### Point defects in crystals that contain nitrogen: distance to the site's neighbours, substitution energy, density of states near the Fermi level and change in volume per atom

The table below lists the distance to the site's neighbours, substitution energy, density of states near the Fermi level and change in volume per atom of 16 point defects in crystals that contain nitrogen, all of which I calculated with PBEsol in VASP.

| crystal | crystal structure | defect | mean distance to neighbours (Å) | substitution energy (eV) | DOS within 0.4 eV of the Fermi level (states/eV per atom) | change in volume (%) |
|---|---|---|---|---|---|---|
| ZrN | NiAs type | Bi-doped, cell of 36 atoms | 2.454 | 6.71 | 0.28 | 1.97 |
| YSc2N3 | P-3m1 | Hf-doped, cell of 36 atoms | 2.233 | -1.29 | 0.07 | -1.45 |
| HfNbCN | R3m | Ta-doped, cell of 28 atoms | 2.212 | -0.02 | 0.30 | -0.01 |
| ZrTi4N5 | I4/m | P-doped, cell of 30 atoms | 2.336 | 3.70 | 0.43 | 3.88 |
| Zr2CN | P4/mmm | Sc-doped, cell of 32 atoms | 2.306 | -0.08 | 0.22 | -0.24 |
| HfTi2CN2 | Imm2 | Mo-doped, cell of 30 atoms | 2.206 | 2.42 | 0.33 | 0.19 |
| WN | wurtzite | B-doped, cell of 36 atoms | 2.367 | 1.44 | 0.56 | 0.68 |
| Zr3CN2 | I4/mmm | B-doped, cell of 30 atoms | 2.327 | 2.83 | 0.25 | 1.27 |
| Zr2HfNbN4 | P-6m2 | B-doped, cell of 32 atoms | 2.272 | 2.19 | 0.30 | 1.02 |
| TiN | rock salt | Cl-doped, cell of 32 atoms | 2.365 | 4.03 | 0.40 | 4.05 |
| Ti2Nb2CN3 | I4/mmm | W-doped, cell of 32 atoms | 2.139 | 1.89 | 0.44 | -0.50 |
| TaNbCN | R3m | W-doped, cell of 28 atoms | 2.211 | 1.93 | 0.30 | -0.30 |
| Hf2TiCN2 | P-3m1 | Sn-doped, cell of 24 atoms | 2.271 | 6.13 | 0.33 | 0.79 |
| TaMo3N4 | P-6m2 | Bi-doped, cell of 32 atoms | 2.399 | 7.64 | 0.39 | 2.74 |
| NbMoN2 | P-6m2 | V-doped, cell of 36 atoms | 2.124 | -2.05 | 0.42 | -0.79 |
| Nb2MoN3 | P-6m2 | Ta-doped, cell of 24 atoms | 2.200 | 0.08 | 0.31 | 0.04 |

A higher substitution energy mostly goes with a larger change in volume per atom in this table. Compare W-doped Ti2Nb2CN3 and Ta-doped HfNbCN. Although the substitution energy of W-doped Ti2Nb2CN3 (1.89 eV) is higher than that of Ta-doped HfNbCN (-0.02 eV), the change in volume per atom of W-doped Ti2Nb2CN3 (-0.50 %) is smaller than that of Ta-doped HfNbCN (-0.01 %).